Crystals of two elements, with bulk modulus, volume per atom and Young's modulus

Calculated bulk modulus, volume per atom and Young's modulus are tabulated for 13 crystals of two elements. Calculations were done with rev-vdW-DF2 in Quantum ESPRESSO 7.5.

| crystal | structure | bulk modulus (GPa) | volume per atom (Å³) | Young's modulus (GPa) |
|---|---|---|---|---|
| SiSe2 | I-42d | 25.2 | 25.7 | 40 |
| AlN | zinc blende | 197.6 | 10.6 | 301 |
| TlI | CsCl type | 20.7 | 37.2 | 25 |
| TlCl | Cmcm | 19.5 | 30.5 | 18 |
| InCl | Cmcm | 17.1 | 29.5 | 19 |
| BeCl2 | CdI2 type | 35.3 | 17.3 | 42 |
| AlN | NiAs type | 244.7 | 8.6 | 436 |
| ZnO | P4_2/mnm | 127.9 | 12.6 | 87 |
| PbSe | P6_3mc | 22.4 | 32.1 | 30 |
| TlI | Cmcm | 15.7 | 38.9 | 19 |
| GeS | Pnma | 31.3 | 20.9 | 57 |
| HgI2 | P4_2/nmc | 13.9 | 40.7 | 15 |
| SnBr4 | P-43m | 6.1 | 36.5 | 10 |

At 40.7 Å³, the volume per atom of HgI2 is the largest in the table. The smallest is that of AlN (NiAs type), at 8.6 Å³. A tendency is seen: as the bulk modulus rises, the volume per atom mostly falls.

Compare TlI (CsCl type) (bulk modulus 20.7 GPa, volume per atom 37.2 Å³) with InCl (bulk modulus 17.1 GPa, volume per atom 29.5 Å³). TlI (CsCl type) has the higher bulk modulus, yet the larger volume per atom. A mean volume per atom of 38.9 Å³ is found for the 3 crystals that contain iodine, against 22.4 Å³ for the rest.